### Crystals of space group Cm that contain nitrogen: density and band gap

The table lists the density and band gap of 7 crystals of space group Cm that contain nitrogen. All values were calculated with LDA in SIESTA.

```
crystal,density (g/cm³),band gap (eV)
Al3BN4,3.4,4.2
Sc3AlB2N6,3.2,1.6
Y3Sc2Ga3N8,5.8,1.4
Y3Sc2Al3N8,4.8,1.2
Y3Sc2In3N8,6.7,1.0
GaIn5N6,6.9,0.0
Ga6As4PN,5.3,0.0
```

In this table, the band gap mostly falls as the density rises. A few crystals may depart from this. Y3Sc2In3N8 and Ga6As4PN run against this trend. Y3Sc2In3N8 has the higher density (6.7 g/cm³ against 5.3 g/cm³). Yet its band gap is larger, at 1.0 eV against 0.0 eV. In the series Y3Sc2Al3N8 1.2 eV, Y3Sc2Ga3N8 1.4 eV, Y3Sc2In3N8 1.0 eV, one element moves down its group. The band gap does not change in one direction throughout.